**Table of minimum direct gaps for crystals that contain lithium**

We computed the minimum direct gaps of 13 crystals that contain lithium with r2SCAN in GPAW. The values are listed below. The geometries entering these calculations come from a prior relaxation with PBEsol. The column with the mean atomic mass contains no calculated values. These follow from the formula of each crystal.

| crystal | minimum direct gap (eV) | mean atomic mass (u) |
|---|---|---|
| Li3N (P6/mmm) | 1.688 | 9 |
| Li4PCl (R-3m) | 1.196 | 16 |
| LiPF6 (R-3) | 8.945 | 19 |
| Li2TiMoO6 (R3) | 3.524 | 25 |
| LiScS2 (P-6m2) | 1.291 | 29 |
| LiNbO3 (P4mm) | 3.131 | 30 |
| LiNbS2 (P6_3/mmc) | 1.774 | 41 |
| K2Li2AsBr (R3m) | 0.654 | 41 |
| Li2TaSbO6 (R-3) | 4.057 | 41 |
| LiLuF4 (P2/c) | 7.549 | 43 |
| LiTaNbAgO6 (R3) | 2.397 | 48 |
| KLiTa2O6 (R3) | 3.344 | 50 |
| BaCaLi2Bi2 (P-3m1) | 0.904 | 102 |

The minimum direct gap ranges from 0.654 eV for K2Li2AsBr to 8.945 eV for LiPF6. Knowing the minimum direct gap of a crystal in this set tells one little about its mean atomic mass.